**Maximum gap near the Fermi level, maximum shift of a host atom and outward shift of the neighbours of iron vacancies**

This table gives maximum gap near the Fermi level, maximum shift of a host atom and outward shift of the neighbours for 9 iron vacancies. The values are not measured. They were calculated with r2SCAN, using VASP.

```
crystal   crystal structure                        defect  max. gap near the Fermi level (eV)  max. shift of a host atom (Å)  mean outward shift of neighbours (Å)
FeS2                   Pa-3  Fe vacancy, cell of 23 atoms                                 0.6                           0.07                                  0.07
TaFeSb         half-Heusler  Fe vacancy, cell of 23 atoms                                 0.5                           0.11                                 -0.06
Fe2Se3O9             P6_3/m  Fe vacancy, cell of 27 atoms                                 0.4                           0.31                                  0.13
NbFeO4                 P2/c  Fe vacancy, cell of 23 atoms                                 0.3                           0.25                                  0.17
Mg2FeH6               Fm-3m  Fe vacancy, cell of 35 atoms                                 0.6                           0.14                                 -0.14
FeF3                   R-3c  Fe vacancy, cell of 31 atoms                                 0.7                           0.22                                  0.19
Sr2FeH6               Fm-3m  Fe vacancy, cell of 35 atoms                                 1.1                           0.41                                  0.41
BiFeO3                  R3c  Fe vacancy, cell of 29 atoms                                 0.2                           0.26                                  0.19
NbFeSb         half-Heusler  Fe vacancy, cell of 23 atoms                                 0.4                           0.11                                 -0.05
```

The table shows a tendency for the maximum shift of a host atom to increase with the outward shift of the neighbours. Some crystals do not fit this tendency. The tendency does not hold for the Fe vacancy in FeS2 and the Fe vacancy in Mg2FeH6. For the Fe vacancy in FeS2, the outward shift of the neighbours is 0.07 Å and the maximum shift of a host atom is 0.07 Å. For the Fe vacancy in Mg2FeH6, they are -0.14 Å and 0.14 Å. So the Fe vacancy in FeS2 has the larger outward shift of the neighbours but the smaller maximum shift of a host atom. A further exception is the Fe vacancy in FeF3 compared with the Fe vacancy in Fe2Se3O9. The outward shift of the neighbours of the Fe vacancy in FeF3 is larger (0.19 Å versus 0.13 Å), while its maximum shift of a host atom is smaller (0.22 Å versus 0.31 Å). The 3 crystals that contain oxygen have a mean maximum shift of a host atom of 0.27 Å. The mean for the other crystals is 0.18 Å. The maximum shift of a host atom is largest for the Fe vacancy in Sr2FeH6, at 0.41 Å, and smallest for the Fe vacancy in FeS2, at 0.07 Å.